The table below lists the ionisation energy, electron affinity and band gap of 9 sheets that contain antimony, calculated with LDA in VASP. The geometries used here come from an earlier relaxation with PBE+D3(BJ).

| crystal | form | ionisation energy (eV) | electron affinity (eV) | band gap (eV) |
|---|---|---|---|---|
| BiSbN2F2 | 2 layers | 6.8 | 5.129 | 1.71 |
| BiSbSe3 | single layer | 5.9 | 5.147 | 0.74 |
| Sb2Te3 | single layer | 5.0 | 4.317 | 0.72 |
| Sb2Se3 | 4 layers | 5.2 | 4.555 | 0.67 |
| BiSbS3 | 2 layers | 6.0 | 5.497 | 0.55 |
| Bi3SbTe6 | 2 layers | 5.2 | 4.737 | 0.44 |
| BiSb3Te6 | 2 layers | 5.0 | 4.636 | 0.36 |
| ScSbTe3 | 2 layers | 5.4 | 5.130 | 0.29 |
| GaSbTeSe2 | 2 layers | 5.2 | 4.992 | 0.00 |

There is a general tendency for the ionisation energy to be higher in crystals whose electron affinity is larger, with some departures. An exception is BiSbSe3: its electron affinity (5.147 eV) is larger than that of BiSbN2F2 (5.129 eV), yet its ionisation energy (5.9 eV) is lower than that of BiSbN2F2 (6.8 eV). BiSbN2F2 and ScSbTe3 are practically equal in electron affinity (5.129 eV, 5.130 eV) yet differ clearly in ionisation energy (6.8 eV, 5.4 eV).